# A survey of electron affinity and band gap in films that contain chlorine

The table summarizes LDA results from GPAW for the electron affinity and band gap of 10 films that contain chlorine. The geometries were taken from an earlier relaxation carried out with PBE.

```json
[
  {"crystal": "Rb5H4Cl(001)", "crystal structure": "I4/mmm", "film": "12.4 Å", "electron affinity (eV)": 1.26, "band gap (eV)": 2.5},
  {"crystal": "BaClF(100)", "crystal structure": "P4/nmm", "film": "11.1 Å", "electron affinity (eV)": 1.45, "band gap (eV)": 4.9},
  {"crystal": "KNaCl2(11-20)", "crystal structure": "R-3m", "film": "6.4 Å", "electron affinity (eV)": 2.08, "band gap (eV)": 3.9},
  {"crystal": "BaCl2(111)", "crystal structure": "fluorite", "film": "4.3 Å", "electron affinity (eV)": 2.24, "band gap (eV)": 4.9},
  {"crystal": "RbLaCl4(11-20)", "crystal structure": "R-3m", "film": "10.2 Å", "electron affinity (eV)": 3.20, "band gap (eV)": 3.8},
  {"crystal": "CuCl(11-20)", "crystal structure": "wurtzite", "film": "5.7 Å", "electron affinity (eV)": 3.75, "band gap (eV)": 2.1},
  {"crystal": "BiSeCl(010)", "crystal structure": "Pnma", "film": "8.3 Å", "electron affinity (eV)": 4.20, "band gap (eV)": 1.9},
  {"crystal": "Cd2AsCl(11-20)", "crystal structure": "P3m1", "film": "9.0 Å", "electron affinity (eV)": 4.76, "band gap (eV)": 0.6},
  {"crystal": "Rb2TiCl6(111)", "crystal structure": "Fm-3m", "film": "5.9 Å", "electron affinity (eV)": 4.76, "band gap (eV)": 2.2},
  {"crystal": "InAuAsCl(100)", "crystal structure": "Pmn2_1", "film": "8.1 Å", "electron affinity (eV)": 5.23, "band gap (eV)": 0.5}
]
```

The electron affinity spans from 1.26 eV for Rb5H4Cl(001) up to 5.23 eV for InAuAsCl(100). Looking down the table, the crystals with a larger electron affinity mostly show a smaller band gap. BaCl2(111) does not fit this tendency: its electron affinity is larger than that of Rb5H4Cl(001) (2.24 eV against 1.26 eV), yet its band gap is larger (4.9 eV against 2.5 eV).